For 9 point defects in crystals that contain carbon, the defect formation energy and maximum shift of a host atom given here were calculated with PET-OMAD-S, using UPET.

| crystal | crystal structure | defect | defect formation energy (eV) | max. shift of a host atom (Å) |
|---|---|---|---|---|
| HfTaAlC | P-3m1 | C vacancy (next to 6 Ta), cell of 31 atoms | 2.7 | 0.03 |
| HfTaC2 | R-3m | Ta vacancy, cell of 31 atoms | 6.1 | 0.07 |
| Ti2CN | R-3m | N vacancy, cell of 27 atoms | 3.2 | 0.08 |
| Nb2CN | Pmmn | C-on-N antisite, cell of 32 atoms | 1.1 | 0.10 |
| ZrHf3C4 | Pmmm | C vacancy (site 1 of 3), cell of 31 atoms | 1.4 | 0.10 |
| Zr2CN | Pmmm | Zr vacancy (next to 2 C and 4 N), +3% biaxial strain in the (100) plane, cell of 31 atoms | 5.5 | 0.13 |
| Si5PbC6 | Pm | Si-on-C antisite (site 3 of 6), cell of 24 atoms | 3.4 | 0.27 |
| Ge3C | R3m | C-on-Ge antisite (next to 3 C), cell of 28 atoms | 2.2 | 0.48 |
| Si5GeSnC5 | P3m1 | C vacancy (site 3 of 5), cell of 35 atoms | 2.7 | 0.72 |

The maximum shift of a host atom does not follow the defect formation energy in any clear way here. Among these crystals, the Ta vacancy in HfTaC2 has the highest defect formation energy, at 6.1 eV, and the C-on-N antisite in Nb2CN the lowest, at 1.1 eV. Defect energies are for neutral defects, with atoms exchanged with the pure elements.